## Maximum atomic spin moment and maximum gap near the Fermi level of point defects in crystals that contain oxygen

The table below lists the maximum atomic spin moment and maximum gap near the Fermi level of 11 point defects in crystals that contain oxygen, all calculated with r2SCAN+rVV10 in the unnamed plane-wave code.

```
crystal   crystal structure                                     defect  max. spin moment of an atom (μB)  max. gap near the Fermi level (eV)
MgH2O2                P-3m1               Mg vacancy, cell of 44 atoms                             0.092                               4.955
LaYAl2O6                R32                 Cd-doped, cell of 40 atoms                             0.126                               4.831
AlBO3                  R-3c                 Sn-doped, cell of 40 atoms                             0.214                               3.597
GeO2                 rutile                 Li-doped, cell of 24 atoms                             0.367                               2.412
BaNiO2                 Cmcm                                   6.25% Al                             0.496                               0.473
YTaO4                  P2/c                Y vacancy, cell of 23 atoms                             0.540                               3.079
LiNbO3                  R3c                                     25% Si                             0.733                               3.267
WO3                  P4/nmm                W vacancy, cell of 31 atoms                             2.032                               0.375
Mg2VO3                 Immm  O vacancy (site 2 of 2), cell of 47 atoms                             2.275                               2.153
HgO                  P3_221                 Co-doped, cell of 24 atoms                             2.494                               0.368
CoMoTeO6                  –        Mo vacancy, sheet, cell of 35 atoms                             2.659                               1.139
```

The maximum gaps near the Fermi level and maximum atomic spin moments broadly run against each other: where the maximum gap near the Fermi level is larger, the maximum atomic spin moment is mostly smaller. One departure concerns LiNbO3 with 25% Si and Li-doped GeO2. The maximum gap near the Fermi level is 3.267 eV for LiNbO3 with 25% Si and 2.412 eV for Li-doped GeO2, while the maximum atomic spin moment is 0.733 μB and 0.367 μB respectively, so the maximum atomic spin moment of LiNbO3 with 25% Si is larger despite the larger maximum gap near the Fermi level. The maximum gaps near the Fermi level range from 0.368 eV for Co-doped HgO to 4.955 eV for the Mg vacancy in MgH2O2.